# Volume per atom, density and elastic constant C13 for a set of crystals of space group P4/mmm

The table below lists the volume per atom, density and elastic constant C13 of 9 crystals of space group P4/mmm. All values were calculated with EAM in LAMMPS 22 Jul 2025.

| crystal | volume per atom (Å³) | density (g/cm³) | C13 (GPa) |
|---|---|---|---|
| Fe3Co2Ni | 11.424 | 8.3 | 153.7 |
| Fe4Ni3Pt | 11.487 | 10.7 | 141.4 |
| Fe6CoPt | 11.496 | 10.6 | 178.1 |
| FeCo6Pt | 11.501 | 10.9 | 165.4 |
| Co6PdPt | 12.065 | 11.3 | 166.5 |
| Fe5Pd4Pt | 13.242 | 11.3 | 162.6 |
| Ti2CoCu | 14.446 | 6.3 | 118.5 |
| CoMo3 | 14.885 | 9.7 | 139.6 |
| Al5Ni | 15.777 | 3.4 | 65.5 |

Where the density is higher, the elastic constant C13 is mostly higher too. The tendency does not hold for Fe5Pd4Pt and Fe6CoPt: Fe5Pd4Pt has the higher density, 11.3 g/cm³ against 10.6 g/cm³, but a lower elastic constant C13, 162.6 GPa against 178.1 GPa. Among the 5 entries that contain platinum, the mean elastic constant C13 is 162.8 GPa. Among the other entries, it is 119.3 GPa.